The table lists 8 sheets that contain sulfur with their effective electron mass and minimum direct gap. We calculated these values with rVV10, using VASP 6.6.1.

| crystal | form | electron mass (mₑ) | minimum direct gap (eV) |
|---|---|---|---|
| Sn4SeS7 | single layer | 0.4 | 1.247 |
| MoTeS | 3 layers | 0.7 | 0.580 |
| HfS2 | 2 layers | 0.5 | 2.020 |
| SiS2 | 3 layers | 0.3 | 1.842 |
| Hf4SeS7 | single layer | 0.4 | 1.141 |
| InS | 2 layers | 0.2 | 1.062 |
| Th2SeS5 | single layer | 0.4 | 1.965 |
| SnS2 | single layer | 0.4 | 1.662 |

The minimum direct gap and the effective electron mass show no clear relation in this table. At 0.7 mₑ, MoTeS shows the largest effective electron mass of the set. InS shows the smallest, with 0.2 mₑ.